# Calculated gap between filled and empty levels and maximum atomic spin moment: point defects in crystals that contain nitrogen

For 6 point defects in crystals that contain nitrogen, we calculated the gap between filled and empty levels and maximum atomic spin moment with revPBE, using GPAW. The results are collected in the table. Note the two steps: the structures were relaxed with PBE, and the properties were calculated afterwards with a different method.

| crystal | crystal structure | defect | gap between filled and empty levels (eV) | max. spin moment of an atom (μB) |
|---|---|---|---|---|
| Si3N4 | P31c | C-doped, cell of 28 atoms | 0.956 | 0.232 |
| Li4ZnH3N3 | Imm2 | 8.33% C | 0.074 | 0.213 |
| AlN | wurtzite | H interstitial, cell of 37 atoms | 0.120 | 0.188 |
| ScAlN2 | P3m1 | S-doped, cell of 36 atoms | 0.000 | 0.144 |
| MgSiN2 | Pna2_1 | 25% B | 0.000 | 0.095 |
| Al4GaInN6 | P3m1 | Hg-doped, cell of 36 atoms | 0.000 | 0.076 |

Crystals with a larger gap between filled and empty levels tend to have a larger maximum atomic spin moment as well. The H interstitial in AlN and Li4ZnH3N3 with 8.33% C go against this tendency. The gap between filled and empty levels is 0.120 eV for the H interstitial in AlN and 0.074 eV for Li4ZnH3N3 with 8.33% C, so it is larger for the H interstitial in AlN, but the maximum atomic spin moment of the H interstitial in AlN is smaller: 0.188 μB compared with 0.213 μB.